Crystals of four elements, with calculated longitudinal speed of sound and Young's modulus

The following 16 crystals of four elements were calculated with PBE in the unnamed code, and the table reports their longitudinal speed of sound and Young's modulus. These results do not indicate whether every crystal listed can be made. Some of them exist only on paper.

| crystal | structure | longitudinal speed of sound (km/s) | Young's modulus (GPa) |
|---|---|---|---|
| KNaAu2S2 | Amm2 | 1.803 | 12 |
| Na3SbSe3S | R3m | 2.694 | 17 |
| K2NaAlP2 | Ibam | 4.778 | 41 |
| NaLiNb2O6 | R3 | 5.418 | 90 |
| AlGa4InAs6 | C222 | 4.715 | 92 |
| Al2In2AsP3 | Cmm2 | 5.459 | 92 |
| HfTiSiGe | Pmma | 4.526 | 98 |
| Lu2TaNbO8 | P2 | 4.288 | 112 |
| SrCaZr2O6 | Pmm2 | 6.233 | 124 |
| SrZr2PbO6 | Pmm2 | 5.394 | 135 |
| Mg3ZnSn2O8 | R-3m | 6.634 | 161 |
| HfTiNi2Sn2 | Pmn2_1 | 5.027 | 181 |
| ZrTiN2O | Cc | 7.622 | 223 |
| BaSrHf2O6 | Cmmm | 5.968 | 235 |
| YSc2InN4 | R3m | 7.477 | 269 |
| La2YAl3O9 | P4/mmm | 7.779 | 318 |

In general, the Young's modulus rises with the longitudinal speed of sound, though not in every case. One departure concerns NaLiNb2O6 and Lu2TaNbO8. The longitudinal speed of sound is 5.418 km/s for NaLiNb2O6 and 4.288 km/s for Lu2TaNbO8, while the Young's modulus is 90 GPa and 112 GPa respectively, so the Young's modulus of NaLiNb2O6 is lower despite the higher longitudinal speed of sound. Averaged over the 4 crystals that contain sodium, the longitudinal speed of sound is 3.673 km/s. The remaining crystals average 5.927 km/s. The highest longitudinal speed of sound in the table belongs to La2YAl3O9 (7.779 km/s), and the lowest to KNaAu2S2 (1.803 km/s).